PET-MAD-S 1.6 calculations in UPET supplied the mean nearest-neighbour distance and surface energy of the 11 films with (11-20) faces in the following table.

| crystal | crystal structure | film | mean nearest-neighbour distance (Å) | surface energy (J/m²) |
|---|---|---|---|---|
| TaC(11-20) | WC type | 4.5 Å | 2.1145 | 3.0 |
| TiTaAlC(11-20) | P6_3mc | 4.6 Å | 2.2164 | 2.8 |
| Sc3InN4(11-20) | R-3m | 6.5 Å | 2.0843 | 2.5 |
| Si3SnC4(11-20) | P3m1 | 8.0 Å | 1.8651 | 2.2 |
| ZnCu6(11-20) | R-3m | 3.8 Å | 2.4373 | 1.8 |
| Al3AsP2(11-20) | P3m1 | 5.9 Å | 2.3505 | 1.0 |
| SrAlGe(11-20) | P-6m2 | 10.8 Å | 2.7816 | 0.9 |
| Al3In2SbAs4(11-20) | R3m | 4.2 Å | 2.4632 | 0.5 |
| Mg2PBr(11-20) | R3m | 4.2 Å | 2.4302 | 0.4 |
| Hg2TeSe(11-20) | P3m1 | 8.9 Å | 2.6686 | 0.1 |
| Hg3Te2S(11-20) | P3m1 | 4.5 Å | 2.6316 | 0.1 |

The mean nearest-neighbour distance and the surface energy broadly run against each other: crystals whose mean nearest-neighbour distance is larger mostly have a lower surface energy. The tendency fails for TaC(11-20) relative to Si3SnC4(11-20): the mean nearest-neighbour distance is larger for TaC(11-20) (2.1145 Å, as against 1.8651 Å), whereas the surface energy is higher (3.0 J/m², as against 2.2 J/m²). For the 3 crystals that contain carbon, the mean surface energy comes to 2.7 J/m². The remaining crystals average 0.9 J/m². Similar values of mean nearest-neighbour distance need not imply similar values of surface energy: ZnCu6(11-20) and Al3In2SbAs4(11-20) have 2.4373 Å and 2.4632 Å, but 1.8 J/m² and 0.5 J/m².